**Calculated density of states near the Fermi level and work function of films that contain tin**

For 10 films that contain tin, the density of states near the Fermi level and work function were calculated with vdW-DF-cx using SIESTA, and the results are collected in the table below. All structures were first relaxed with PBEsol and then used unchanged in the calculations.

| crystal | crystal structure | film | DOS within 0.2 eV of the Fermi level (states/eV per atom) | work function (eV) |
|---|---|---|---|---|
| VReSi2Sn2(100) | – | 8 Å, Sn at the surface | 0.663 | 4.617 |
| Ni2AuSn(001) | Cmcm | 6.4 Å | 0.655 | 4.599 |
| CoCu2Au3Sn6(10-10) | P-3m1 | 7.2 Å | 0.586 | 4.203 |
| CuAu2Sn3(10-10) | P-3m1 | 7.4 Å | 0.547 | 4.181 |
| Ni3Sn2Sb2(001) | C2/m | 15.3 Å | 0.511 | 4.307 |
| PdSn4(001) | Ccce | 6.4 Å | 0.469 | 4.055 |
| AuPdSn8(010) | C222 | 11.5 Å | 0.433 | 3.970 |
| Si2Ge2SnC(010) | Imm2 | 7.7 Å | 0.402 | 4.910 |
| Cu3Sn(0001) | P6_3/mmc | 6.4 Å | 0.381 | 4.582 |
| Si3Sn2C(010) | Imm2 | 17.7 Å | 0.224 | 4.382 |

Sorting by density of states near the Fermi level does not bring the work function into any recognisable order. The density of states near the Fermi level ranges from 0.224 states/eV per atom for Si3Sn2C(010) to 0.663 states/eV per atom for VReSi2Sn2(100).